We calculate the minimum optical phonon frequency, formation energy, volume per atom and maximum zone-centre phonon frequency without LO shift of 15 crystals that contain rhenium. We use MACE-MPA-0 and run the calculations in MACE. The table below shows the results.

\begin{tabular}{lrrrr}
\hline
crystal & min. optical phonon at Γ (cm⁻¹) & formation energy (eV/atom) & volume per atom (Å³) & max. phonon at Γ, no LO shift (cm⁻¹) \\
\hline
Fe3Pd2Re3 (Amm2) & 81.2 & 0.1225 & 13.8 & 196.6 \\
V3Re7 (P3m1) & -129.4 & 0.0977 & 14.8 & 197.6 \\
Y3ReO8 (Cmcm) & -75.4 & -2.9840 & 12.7 & 815.9 \\
Re2Si (P6\_3/mmc) & -121.7 & 0.1301 & 13.9 & 298.0 \\
Ca2TiReO6 (Fm-3m) & -191.7 & -2.6630 & 12.1 & 810.8 \\
Sr2TiReO6 (Fm-3m) & -73.8 & -2.7382 & 12.6 & 730.6 \\
ReW3 (Immm) & 99.6 & 0.0513 & 15.7 & 186.5 \\
Mn3Zn4Re (P4/mmm) & -72.0 & 0.1447 & 13.9 & 246.0 \\
GaNiPtRe (F-43m) & 88.2 & 0.1305 & 14.3 & 164.2 \\
Pd5Re3 (Pmm2) & 58.3 & 0.0215 & 15.0 & 198.0 \\
Be4GaRe (F-43m) & 165.3 & -0.0748 & 9.7 & 636.3 \\
FeNi5PdRe (P4/mmm) & 108.5 & 0.0330 & 12.2 & 234.5 \\
ReTcB4 (C2/m) & 121.7 & -0.4470 & 9.1 & 662.1 \\
NiReP (half-Heusler) & 43.7 & 0.5822 & 13.6 & 212.9 \\
Rh5Re3 (Pmm2) & 80.1 & -0.0990 & 14.3 & 218.0 \\
\hline
\end{tabular}

ReTcB4 shows the smallest volume per atom, 9.1 Å³. ReW3 shows the largest, 15.7 Å³. As a rule, a larger volume per atom comes with a lower maximum zone-centre phonon frequency without LO shift. The rule is a tendency, not a law. Be4GaRe has a volume per atom of 9.7 Å³ and a maximum zone-centre phonon frequency without LO shift of 636.3 cm⁻¹. Y3ReO8 has a larger volume per atom, 12.7 Å³. Its maximum zone-centre phonon frequency without LO shift, 815.9 cm⁻¹, is nonetheless higher. This pair goes against the trend. Another exception comes from Rh5Re3 and Fe3Pd2Re3. The volume per atom of Rh5Re3 is 14.3 Å³, and that of Fe3Pd2Re3 is 13.8 Å³. So Rh5Re3 has the larger volume per atom. Still, its maximum zone-centre phonon frequency without LO shift of 218.0 cm⁻¹ is higher than the 196.6 cm⁻¹ of Fe3Pd2Re3. A similar volume per atom does not mean a similar maximum zone-centre phonon frequency without LO shift. Ca2TiReO6 has 12.1 Å³ and FeNi5PdRe has 12.2 Å³, but the maximum zone-centre phonon frequency without LO shift is 810.8 cm⁻¹ for Ca2TiReO6 and 234.5 cm⁻¹ for FeNi5PdRe.

Read each negative number in this phonon table as an imaginary frequency. The structure with such a frequency is unstable in its present form. These results say nothing about whether each crystal can be made. Some of the crystals exist only on paper.